This table covers 7 crystals with the rock-salt structure. Their Fermi velocity, lattice parameter a and density were obtained from calculations with LDA in SIESTA.

```
crystal,mean Fermi velocity (×10⁵ m/s),a (Å),density (g/cm³)
CdTe,6.00,5.9673,7.502
ZrB,6.54,4.8337,6.001
ZnTe,6.61,5.6524,7.098
ScSb,6.95,5.7586,5.799
YZn,3.27,5.7659,5.346
AgF,2.22,4.8028,7.606
HgTe,8.53,5.8945,10.644
```

Knowing the Fermi velocity of one of these crystals gives little indication of its density. The 3 crystals that contain tellurium have a mean density of 8.415 g/cm³. For the others, the mean is 6.188 g/cm³. Replacing one element by the heavier members of its group raises the density at every step: ZnTe 7.098 g/cm³, CdTe 7.502 g/cm³, HgTe 10.644 g/cm³.